The table lists the density and lattice parameter a of 13 crystals of space group P3m1 that contain carbon, calculated with PW91 in VASP.

```
crystal	density (g/cm³)	a (Å)
NbSi3C4	4.10	3.1471
BaTiCO	4.72	3.6872
GeSn4C3	6.23	3.7487
BaGeCO	5.47	3.5582
BaSiCO	4.94	3.4164
TaSnPbC	9.64	3.3961
HfMoPC	9.51	3.1585
SiC	3.17	3.0949
Si3Ge2C	3.70	3.6935
Ge2Sn3C	5.59	4.1348
TiMoC2	6.53	2.9906
TaSi3C4	5.68	3.1532
HfMoCO	10.88	2.9928
```

Among these crystals, Ge2Sn3C has the largest lattice parameter a (4.1348 Å) and TiMoC2 the smallest lattice parameter a (2.9906 Å). Neither a rising nor a falling trend of the density with the lattice parameter a can be identified in these data.

The mean lattice parameter a is 3.7838 Å for the 4 crystals that contain germanium and 3.2263 Å for all other crystals in the table. Although the lattice parameter a of TiMoC2, 2.9906 Å, is almost equal to that of HfMoCO, 2.9928 Å, their densities differ clearly, at 6.53 g/cm³ and 10.88 g/cm³.